This table gives the band gap on the k-point mesh and lattice parameter a of 6 crystals of space group Cmce that contain fluorine. The figures were calculated, using PBE+U within VASP 6.6.1. Gaps under 0.1 eV are given as zero. The column of mean atomic masses needs no calculation, since it comes straight from the formula.

```
crystal  gap on the k-point mesh (eV)  mean atomic mass (u)  a (Å)
Ca2FeF6                           4.1                 27.78  16.34
Ca2NiF6                           4.4                 28.09  16.10
Sr2FeF6                           3.9                 38.34  16.96
Sr2NiF6                           4.1                 38.66  16.82
NiSn2F6                           2.3                 45.57  16.93
CoPb2F6                           2.9                 65.26  17.14
```

- Of the crystals listed, CoPb2F6 has the largest lattice parameter a (17.14 Å) and Ca2NiF6 the smallest (16.10 Å).
- There is a tendency, rather than a strict rule, for a larger lattice parameter a to accompany a smaller band gap on the k-point mesh.
- One case running against this is Sr2FeF6, whose lattice parameter a (16.96 Å) exceeds that of NiSn2F6 (16.93 Å) while its band gap on the k-point mesh (3.9 eV) is larger than that of NiSn2F6 (2.3 eV).
- Although Sr2FeF6 and NiSn2F6 are almost matched in lattice parameter a (16.96 Å versus 16.93 Å), they are well apart in band gap on the k-point mesh (3.9 eV versus 2.3 eV).